Crystals that contain palladium: mean nearest-neighbour distances

For 7 crystals that contain palladium, mean nearest-neighbour distances were calculated with PBEsol, using GPAW. The results are tabulated below. Atomic masses were taken from the formulas. They are not calculation output.

| crystal | structure | mean nearest-neighbour distance (Å) | mean atomic mass (u) |
|---|---|---|---|
| NaPd3 | I4/mmm | 2.79 | 85.56 |
| Co2NiPd | P2_1/m | 2.47 | 70.74 |
| PdRuSi | P-62m | 2.41 | 78.52 |
| Pd3AsP | Pmm2 | 2.39 | 85.03 |
| PdS | P4_2/m | 2.32 | 69.24 |
| Co2PdS4 | spinel | 2.24 | 50.36 |
| PdTe2 | CdI2 type | 2.69 | 120.54 |

As a rule, the mean nearest-neighbour distance is larger in crystals whose mean atomic mass is higher. The tendency does not hold for Pd3AsP and Co2NiPd. Despite a higher mean atomic mass (85.03 u against 70.74 u), Pd3AsP has a smaller mean nearest-neighbour distance, 2.39 Å against 2.47 Å. NaPd3 has the largest mean nearest-neighbour distance, 2.79 Å. Co2PdS4 has the smallest, 2.24 Å.